Below are effective hole mass, minimum direct gap and mean nearest-neighbour distance of 6 crystals of three elements. All values were calculated with PBE+D3(BJ) using VASP 6.6.1.

| crystal | structure | hole mass (mₑ) | minimum direct gap (eV) | mean nearest-neighbour distance (Å) |
|---|---|---|---|---|
| NbSbF8 | Cmmm | 1.71 | 2.1 | 1.954 |
| ScAlO3 | R3m | 1.17 | 3.1 | 1.977 |
| TiSn4S10 | P-3m1 | 1.30 | 0.6 | 2.548 |
| TiSnI8 | P2 | 0.66 | 0.6 | 2.737 |
| GaInSe2 | P6_3mc | 0.14 | 0.4 | 2.571 |
| Cu2WS4 | I-42m | 0.94 | 1.7 | 2.260 |

Of all entries, TiSnI8 reaches the largest mean nearest-neighbour distance (2.737 Å), while NbSbF8 has the smallest (1.954 Å). Crystals with a larger minimum direct gap mostly have a smaller mean nearest-neighbour distance. The trend breaks for ScAlO3 and NbSbF8. Although the minimum direct gap of ScAlO3 is larger, at 3.1 eV against 2.1 eV, its mean nearest-neighbour distance of 1.977 Å is larger than the 1.954 Å of NbSbF8.